## Crystals that contain sulfur, with calculated mean nearest-neighbour distance and density

Values of mean nearest-neighbour distance and density for 7 crystals that contain sulfur. They were calculated in SevenNet with SevenNet-l3i5. The column for mean atomic mass is not computed. It is taken from the chemical formula.

<table>
<tr><th>crystal</th><th>mean atomic mass (u)</th><th>mean nearest-neighbour distance (Å)</th><th>density (g/cm³)</th></tr>
<tr><td>Ag2S (Cmcm)</td><td>82.60</td><td>2.46</td><td>6.1</td></tr>
<tr><td>ZnCd3S4 (Amm2)</td><td>66.36</td><td>2.47</td><td>4.5</td></tr>
<tr><td>TiCu2HgS4 (I-42m)</td><td>62.97</td><td>2.34</td><td>5.1</td></tr>
<tr><td>Zn3BeTeS3 (R3m)</td><td>53.62</td><td>2.34</td><td>4.2</td></tr>
<tr><td>Co3S4 (Fd-3m)</td><td>43.58</td><td>2.17</td><td>5.0</td></tr>
<tr><td>Li2NbVS6 (R3)</td><td>35.01</td><td>2.31</td><td>3.1</td></tr>
<tr><td>Mg6SeSO4 (P-3m1)</td><td>26.74</td><td>2.29</td><td>3.4</td></tr>
</table>

The mean nearest-neighbour distance follows the mean atomic mass in most cases. A higher mean atomic mass tends to mean a larger mean nearest-neighbour distance. An example that breaks the trend is Ag2S, whose mean atomic mass of 82.60 u is higher than the 66.36 u of ZnCd3S4, but whose mean nearest-neighbour distance of 2.46 Å is smaller than the 2.47 Å of ZnCd3S4.